We look at 8 crystals of space group Pmm2 in this table. The columns hold the volume per atom and minimum direct gap. Every value was calculated with VASP using PBE.

```json
[
  {"crystal": "Cs2Pb2I3Br3", "volume per atom (Å³)": 48.0, "minimum direct gap (eV)": 1.67},
  {"crystal": "Cs2Pb2I3Cl3", "volume per atom (Å³)": 45.3, "minimum direct gap (eV)": 1.91},
  {"crystal": "Cs2Pb2I3F3", "volume per atom (Å³)": 42.2, "minimum direct gap (eV)": 2.62},
  {"crystal": "SrHgPI", "volume per atom (Å³)": 35.7, "minimum direct gap (eV)": 0.99},
  {"crystal": "Ga3AlAs4", "volume per atom (Å³)": 23.7, "minimum direct gap (eV)": 0.53},
  {"crystal": "W3MoO12", "volume per atom (Å³)": 14.4, "minimum direct gap (eV)": 0.37},
  {"crystal": "LiAgSiO3", "volume per atom (Å³)": 13.1, "minimum direct gap (eV)": 1.47},
  {"crystal": "AlGaIn2N4", "volume per atom (Å³)": 13.0, "minimum direct gap (eV)": 0.41}
]
```

There is a trend here. As the minimum direct gap goes up, the volume per atom tends to go up too. Expect some exceptions. Not every pair follows the trend. For Cs2Pb2I3F3 the minimum direct gap is 2.62 eV and the volume per atom is 42.2 Å³. For Cs2Pb2I3Br3 they are 1.67 eV and 48.0 Å³. So Cs2Pb2I3F3 has the larger minimum direct gap, but its volume per atom is smaller. In the series Cs2Pb2I3F3 2.62 eV, Cs2Pb2I3Cl3 1.91 eV, Cs2Pb2I3Br3 1.67 eV, one element moves down its group. With each step the minimum direct gap gets smaller. Compare two groups. Group one: the 3 crystals that contain lead, with a mean minimum direct gap of 2.07 eV. Group two: the rest, with 0.75 eV.